## Density of states near the Fermi level and defect formation energy of point defects in crystals that contain manganese

The table lists the density of states near the Fermi level and defect formation energy of 13 point defects in crystals that contain manganese, all calculated with PBEsol in GPAW 26.7.0.

```
crystal,crystal structure,defect,DOS within 0.4 eV of the Fermi level (states/eV per atom),defect formation energy (eV)
KMnAs,P4/nmm,"K vacancy, cell of 23 atoms",0.25,1.042
Ta2V3Mn,R-3m,"Ta vacancy, cell of 23 atoms",0.91,5.956
SrMn2P2,P-3m1,"Mn vacancy, cell of 29 atoms",0.75,1.495
Mn3Ge,Cu3Au type,"Ge vacancy, cell of 31 atoms",1.24,3.611
Na4MnSN2,P4/mmm,"S-on-N antisite, cell of 32 atoms",0.28,-1.038
CaMnSi,P4/nmm,"Ca vacancy, cell of 23 atoms",0.77,2.603
CsMn2P2,I4/mmm,"P vacancy, cell of 24 atoms",0.67,3.598
MnAlCu2,Heusler,"Al-on-Cu antisite, cell of 32 atoms",0.40,0.298
MnP,Pnma,"P-on-Mn antisite, cell of 32 atoms",0.74,1.547
MnAlGe,P4/nmm,"Al vacancy, cell of 23 atoms",0.46,1.464
Mn2FeSe2S,P3m1,"Se vacancy (next to 3 Fe and 3 Mn), cell of 23 atoms",0.80,2.055
MnO2,rutile,"Mn vacancy, cell of 23 atoms",0.47,2.046
CaMnCoP2,I-4m2,"Co-on-Mn antisite, cell of 25 atoms",0.55,-0.143
```

A higher density of states near the Fermi level usually comes with a higher defect formation energy here, with some exceptions. The Mn vacancy in SrMn2P2 breaks this: its density of states near the Fermi level is higher than that of the P vacancy in CsMn2P2, 0.75 states/eV per atom against 0.67 states/eV per atom, yet its defect formation energy is lower, 1.495 eV against 3.598 eV. The Ge vacancy in Mn3Ge has the highest density of states near the Fermi level in the table, 1.24 states/eV per atom, while the K vacancy in KMnAs has the lowest, 0.25 states/eV per atom.